Calculated effective electron mass and band gap are given below for 9 crystals that contain silicon. All values were obtained with LAK using VASP 6.6.1. All structures used here had previously been relaxed with PBEsol.

| crystal | structure | electron mass (mₑ) | band gap (eV) |
|---|---|---|---|
| HfSi2SnO8 | I-4 | 0.50 | 4.1 |
| ZrSi3O8 | C2 | 0.63 | 5.4 |
| HfSiC2 | P6_3mc | 0.56 | 1.6 |
| SiCO4 | Cc | 0.53 | 7.5 |
| Mg2SiSnN4 | Pc | 0.30 | 3.2 |
| Mg4SiGeSn2N8 | P1 | 0.27 | 3.0 |
| TiSiO4 | Cmmm | 0.94 | 1.7 |
| Mg2SiO4 | spinel | 0.40 | 6.2 |
| SnSiO4 | P2_1 | 0.50 | 3.2 |

The effective electron mass is largest for TiSiO4, at 0.94 mₑ, and smallest for Mg4SiGeSn2N8, at 0.27 mₑ. In this table there is no clear relation between the band gap and the effective electron mass. Among the 3 crystals that contain magnesium, the effective electron mass averages 0.32 mₑ. Among the remaining crystals it averages 0.61 mₑ.